Calculations with PBEsol in VASP 6.6.1 supply the electron affinity, ionisation energy and minimum direct gap of the 14 films with (010) faces shown below. All structures used here were first relaxed with PBE.

| crystal | crystal structure | film | electron affinity (eV) | ionisation energy (eV) | minimum direct gap (eV) |
|---|---|---|---|---|---|
| Na2S(010) | Pnma | 4.3 Å | 1.53 | 3.22 | 1.69 |
| CdSb(010) | Pbca | 8.4 Å | 3.95 | 4.52 | 0.80 |
| Sn3Te2(010) | P2_1/m | 4.0 Å | 4.42 | 4.68 | 0.27 |
| Na2LaLuS4(010) | C2/m | 10.1 Å | 2.69 | 4.74 | 2.05 |
| GeSnTeS(010) | Cm | 4.2 Å | 3.86 | 4.90 | 1.30 |
| AgBiS(010) | Pnma | 4.4 Å | 4.62 | 5.10 | 0.60 |
| Ga3AlAs4(010) | Cm | 6.1 Å | 4.52 | 5.38 | 0.88 |
| Ga2Se3(010) | – | 12 Å, Se at the surface | 4.24 | 5.46 | 1.22 |
| Ga4Se5S(010) | – | 12 Å, S at the surface | 4.30 | 5.53 | 1.23 |
| ZnBe3TeSe2S(010) | Cm | 15.2 Å | 4.11 | 5.75 | 1.64 |
| Zn2CdSe2S(010) | Cm | 8.1 Å | 4.13 | 5.83 | 1.70 |
| ZnGeN2(010) | Pna2_1 | 9.7 Å | 4.54 | 6.04 | 1.53 |
| Si2N2O(010) | Cmc2_1 | 5.5 Å | 3.91 | 6.42 | 2.67 |
| HfO2(010) | Pca2_1 | 5.0 Å | 3.79 | 7.24 | 3.55 |

In general, a larger minimum direct gap is accompanied by a smaller electron affinity, though the relation is not strict. An exception is found in ZnGeN2(010) and CdSb(010). The minimum direct gap of ZnGeN2(010) is larger (1.53 eV against 0.80 eV), but its electron affinity, at 4.54 eV, is larger than that of CdSb(010), at 3.95 eV. The same irregularity appears in the comparison of Zn2CdSe2S(010) with GeSnTeS(010). Here the minimum direct gap of Zn2CdSe2S(010) (1.70 eV) is larger than that of GeSnTeS(010) (1.30 eV), and yet the electron affinity of Zn2CdSe2S(010) is larger, 4.13 eV against 3.86 eV.